# Computed density, volume per atom and Fermi velocity for crystals of space group P-6m2

The table lists the density, volume per atom and Fermi velocity of 9 crystals of space group P-6m2, calculated with SCAN in VASP. We take the mean atomic mass from the formula, not from the calculations.

\begin{tabular}{lrrrr}
\hline
crystal & density (g/cm³) & mean atomic mass (u) & volume per atom (Å³) & mean Fermi velocity (×10⁵ m/s) \\
\hline
TaWN2 & 15.7 & 98 & 10.39 & 5.81 \\
Ta2CN & 14.7 & 97 & 10.98 & 4.23 \\
Co3Rh & 10.1 & 70 & 11.53 & 3.84 \\
NiIrRu2 & 14.8 & 113 & 12.68 & 4.44 \\
NiPtRu2 & 14.6 & 114 & 12.97 & 3.39 \\
NiRu2Mo & 11.2 & 89 & 13.18 & 3.31 \\
TiWSi2 & 8.1 & 72 & 14.67 & 4.77 \\
TiNbSi2 & 5.3 & 49 & 15.38 & 6.49 \\
InBiS2 & 5.6 & 97 & 28.72 & 4.14 \\
\hline
\end{tabular}

We find no clear link between the Fermi velocity and the mean atomic mass in this set. Among the 3 crystals that contain nickel, the mean Fermi velocity is 3.71 ×10⁵ m/s, against 4.88 ×10⁵ m/s for all other entries.